Computed density of states near the Fermi level and maximum atomic spin moment across point defects in crystals that contain titanium

Below are 7 point defects in crystals that contain titanium with their density of states near the Fermi level and maximum atomic spin moment. All values were calculated in FLEUR MaX-R8.1 at the PBEsol level. The crystal structures used here come from relaxations done with PBE.

| crystal | crystal structure | defect | DOS within 0.4 eV of the Fermi level (states/eV per atom) | max. spin moment of an atom (μB) |
|---|---|---|---|---|
| Ti4Al7Co | Pmmm | 14.3% Zn | 0.68 | 0.92 |
| TiBr3 | – | 16.7% Se, sheet | 0.39 | 0.42 |
| TiMnP2 | P-3m1 | 25% Se | 0.71 | 2.80 |
| Ti5CN4 | I4/m | 6.67% Mn | 0.44 | 2.17 |
| TiAlCoPt | Pmmm | 25% Sc | 0.70 | 0.81 |
| Hf2TiC3 | P-3m1 | Mn-doped, cell of 24 atoms | 0.17 | 2.43 |
| Ti4Co7Ge6 | Im-3m | 14.3% Au | 0.78 | 0.57 |

The largest maximum atomic spin moment in the table is that of TiMnP2 with 25% Se (2.80 μB), the smallest that of TiBr3 with 16.7% Se (0.42 μB). Plotted against the density of states near the Fermi level, the maximum atomic spin moment would show no clear pattern for these entries. The 3 crystals that contain cobalt have a mean maximum atomic spin moment of 0.77 μB, the others one of 1.96 μB.